For 10 crystals that contain sulfur, the shear modulus, bulk modulus, density and mean nearest-neighbour distance were calculated with SevenNet-l3i5 using SevenNet 0.13.0. The results are tabulated below.

```
crystal             shear modulus (GPa)  bulk modulus (GPa)  density (g/cm³)  mean nearest-neighbour distance (Å)
Fe3Se2S (P-3m1)                      19                81.8            6.932                                 2.37
Mg2ZnCdS4 (P4/mmm)                   35                75.2            3.966                                 2.65
ZrTiS4 (P2_12_12)                    33                73.7            3.529                                 2.43
CoNi2Sn2S2 (C2/m)                    25                71.8            6.892                                 2.32
Zn2Cd2SeS3 (P3m1)                    17                56.0            4.593                                 2.45
Mg2Cd2SeS3 (Cm)                      16                50.3            3.634                                 2.51
Li2VSeS (Cmm2)                       17                39.7            3.047                                 2.45
Cd3HgTe2S2 (Cm)                      12                39.7            5.706                                 2.66
Sn2Se3S (R-3m)                       14                28.9            5.089                                 2.70
Na4SiGeS6 (Cm)                       10                25.4            2.115                                 2.38
```

Of all entries, Fe3Se2S gave the highest bulk modulus (81.8 GPa) and Na4SiGeS6 the lowest (25.4 GPa). A higher bulk modulus tended to go with a higher shear modulus. Against this, Fe3Se2S had a higher bulk modulus than ZrTiS4 (81.8 GPa and 73.7 GPa), while its shear modulus was lower (19 GPa and 33 GPa).